The table lists the minimum direct gap, Young's modulus and formation energy of 18 crystals that contain zinc, calculated with PBEsol in the unnamed plane-wave code.

| crystal | structure | minimum direct gap (eV) | Young's modulus (GPa) | formation energy (eV/atom) |
|---|---|---|---|---|
| ScZnAlO4 | Imma | 3.382 | 221 | -2.79 |
| Zn2TeSe | R3m | 0.510 | 67 | -0.51 |
| Sc3ZnGaCdO8 | R3m | 2.683 | 162 | -2.62 |
| Zn3HgTe3S | Pmm2 | 0.503 | 58 | -0.38 |
| TiZnCu2S4 | I-42m | 0.809 | 55 | -0.77 |
| MgZn3O4 | P4/mmm | 2.553 | 211 | -1.71 |
| Zn8Se3S5 | P3m1 | 1.423 | 84 | -0.76 |
| MgZnO2 | Cmmm | 1.965 | 92 | -2.04 |
| Zn3Cd2SeS4 | I-4m2 | 1.206 | 65 | -0.71 |
| MgZnCd2S4 | P3m1 | 1.464 | 53 | -0.86 |
| MgZn4O5 | I-4 | 1.117 | 111 | -1.70 |
| Zn4CdTe4Se | Imm2 | 0.987 | 58 | -0.44 |
| Mg5ZnO6 | P4/mmm | 3.686 | 278 | -2.54 |
| BaSrZn2S2O2 | Amm2 | 2.368 | 100 | -1.85 |
| ZnBe3SeS3 | R3m | 2.630 | 126 | -0.91 |
| MgZn4O5 | R3m | 0.906 | 112 | -1.70 |
| Mg4ZnCdO6 | Pm | 2.421 | 224 | -2.21 |
| Mg2ZnCd2Te5 | R3m | 1.042 | 38 | -0.55 |

A higher formation energy generally goes with a smaller minimum direct gap, although not in every case. Zn8Se3S5 and MgZn4O5 (R3m) run against this tendency. Zn8Se3S5 has the higher formation energy of the two (-0.76 eV/atom against -1.70 eV/atom), yet its minimum direct gap is larger (1.423 eV against 0.906 eV). The 4 crystals that contain tellurium have a mean minimum direct gap of 0.760 eV, compared with 2.044 eV for the others.